### Table: densities of states near the Fermi level for crystals of space group P4mm

For 13 crystals of space group P4mm I calculated the densities of states near the Fermi level with LDA, using Quantum ESPRESSO 7.5, and the following table sets out the results. For the structures I relied on a prior relaxation with r2SCAN, a separate method from the one behind these numbers. One column differs from the others: the mean atomic mass is given by the formula, not by the calculations.

```
crystal	DOS within 0.2 eV of the Fermi level (states/eV per atom)	mean atomic mass (u)
LaYCu2Sb4	0.30	105
Hf3TiCN3	0.32	80
CaLi2ZrAs4	0.34	56
TaAl3Ru2	0.36	77
Cu3Te2	0.41	89
TiNbCN	0.42	42
Nb2Cr2CN	0.42	53
TaAl3Cu2	0.46	65
Cu3Se2	0.50	70
Hf2TiVN4	0.51	64
TaAlRhRu	0.60	103
TaAlNiRu	0.83	92
KSnO3	0.99	41
```

Of the crystals in the table, KSnO3 has the highest density of states near the Fermi level (0.99 states/eV per atom) and LaYCu2Sb4 the lowest (0.30 states/eV per atom). Knowing the mean atomic mass of a crystal in this table tells us little about its density of states near the Fermi level. LaYCu2Sb4 and TaAlRhRu have nearly the same mean atomic mass (105 u and 103 u), but their density of states near the Fermi level differs clearly: 0.30 states/eV per atom against 0.60 states/eV per atom. Whether all of these crystals can actually be made is not something these calculations reveal, and some are known only on paper.